# Crystals of space group R-3m: Fermi velocity and degree of spin polarisation near the Fermi level

Below are Fermi velocity and degree of spin polarisation near the Fermi level of 6 crystals of space group R-3m. We calculated them with GPAW 26.7.0 at the r2SCAN level. We did not relax the structures again here. They had already been relaxed with PBEsol.

```
crystal  mean Fermi velocity (×10⁵ m/s)  degree of spin polarisation (%)
LiVTe2                             1.46                               91
AlCo                               3.29                               62
CoPd                               3.91                               74
FeNi                               3.92                               67
ZnCrTe2                            4.62                               34
MnZnTe2                            5.38                               13
```

LiVTe2 has the highest degree of spin polarisation near the Fermi level here (91 %). MnZnTe2 has the lowest (13 %). On the whole, the degree of spin polarisation near the Fermi level is lower in crystals whose Fermi velocity is higher. The tendency does not hold for CoPd compared with AlCo. CoPd has the higher Fermi velocity, 3.91 ×10⁵ m/s against 3.29 ×10⁵ m/s. Its degree of spin polarisation near the Fermi level of 74 % is still higher than the 62 % of AlCo.